We calculated volume per atom and density for 10 crystals of the WC type. The runs used PBE in the unnamed code. Results are in the table. The mean atomic mass is not a calculated result. It follows from the formula.

```
crystal	mean atomic mass (u)	volume per atom (Å³)	density (g/cm³)
InOs	152.5	17.4	14.57
PtGe	133.9	17.4	12.75
NbSb	107.3	21.4	8.35
NbAs	83.9	17.8	7.84
LuSc	110.0	26.9	6.80
NbP	61.9	16.1	6.41
CaBi	124.5	33.5	6.18
BaBr	108.6	38.2	4.72
KNb	66.0	25.6	4.28
CsB	71.9	38.0	3.14
```

- Sorting by volume per atom roughly reverses the order by density. A larger volume per atom mostly means a lower density.
- The trend fails for NbSb and NbP. Of the two, NbSb has the larger volume per atom, at 21.4 Å³ against 16.1 Å³. Yet its density of 8.35 g/cm³ is higher than the 6.41 g/cm³ of NbP.
- The mean atomic mass of NbSb is 107.3 u. For NbP it is 61.9 u. This is why NbSb is denser, even with a larger volume per atom. Density equals mean atomic mass divided by volume per atom.
- The same kind of exception occurs for CaBi and KNb. CaBi has the larger volume per atom, 33.5 Å³ compared with 25.6 Å³. Its density, however, is higher, 6.18 g/cm³ compared with 4.28 g/cm³.
- CaBi has the larger volume per atom but is still the denser of the two. Its atoms are heavier on average: 124.5 u against 66.0 u for KNb. Density is mean atomic mass over volume per atom, so this accounts for the difference.
- The density ranges from 3.14 g/cm³ for CsB to 14.57 g/cm³ for InOs.

Measured volumes are usually slightly smaller than those from PBE. The calculated densities are then slightly too low.